Transverse speed of sound, shear modulus, bulk modulus and formation energy for a set of crystals of space group P-43m

For 9 crystals of space group P-43m, the table gives transverse speed of sound, shear modulus, bulk modulus and formation energy. The values come from PBEsol calculations that I run in SIESTA.

| crystal | transverse speed of sound (km/s) | shear modulus (GPa) | bulk modulus (GPa) | formation energy (eV/atom) |
|---|---|---|---|---|
| Cu4I3Br | 1.536 | 13.4 | 46 | -0.212 |
| Cu3AsSe4 | 1.780 | 17.8 | 75 | -0.002 |
| Cu3PSe4 | 1.876 | 19.1 | 75 | 0.012 |
| In4Sb3P | 2.024 | 22.4 | 47 | -0.082 |
| Li4Mg4Bi3As | 2.320 | 25.2 | 37 | -0.472 |
| Mg3Cd5Si4 | 2.569 | 32.1 | 65 | 0.055 |
| Li4Zn4Sb3P | 2.602 | 33.2 | 59 | -0.328 |
| Si4Ge3C | 4.068 | 64.6 | 97 | 0.211 |
| Si4GeC3 | 5.501 | 108.7 | 162 | 0.208 |

Here the shear modulus follows the transverse speed of sound without exception: both put the crystals in the same order. Of the crystals in the table, 3 contain silicon. Their mean shear modulus is 68.5 GPa, against 21.9 GPa for the others.